Elastic constant C44, elastic constant C13 and Poisson's ratio of crystals that contain strontium

This table holds calculated elastic constant C44, elastic constant C13 and Poisson's ratio of 7 crystals that contain strontium. Method: MACE-MPA-0, program: MACE 0.3.16.

```
crystal     structure  C44 (GPa)  C13 (GPa)  Poisson's ratio
Sr2HfSnO6        P4/m      87.94       87.7           0.2434
Sr3Hf2TaO9     P4/mmm      68.51       82.3           0.2744
Sr2GePbO6      P4/mmm      62.31       68.1           0.2621
SrRuSO2        P4/mmm      14.78       62.5           0.3855
SrTaNiAs2       I-4m2      13.90       48.2           0.3502
SrCaCu2O4      P4/mmm      39.60       36.4           0.2632
SrMnSn2        I4/mmm      17.56       28.0           0.3054
```

Crystals with a higher elastic constant C44 mostly have a higher elastic constant C13 as well. Compare SrCaCu2O4 and SrRuSO2: the elastic constant C44 is higher for SrCaCu2O4 (39.60 GPa, against 14.78 GPa), but the elastic constant C13 is lower (36.4 GPa, against 62.5 GPa). Elastic constant C13 ranges from 28.0 GPa for SrMnSn2 to 87.7 GPa for Sr2HfSnO6.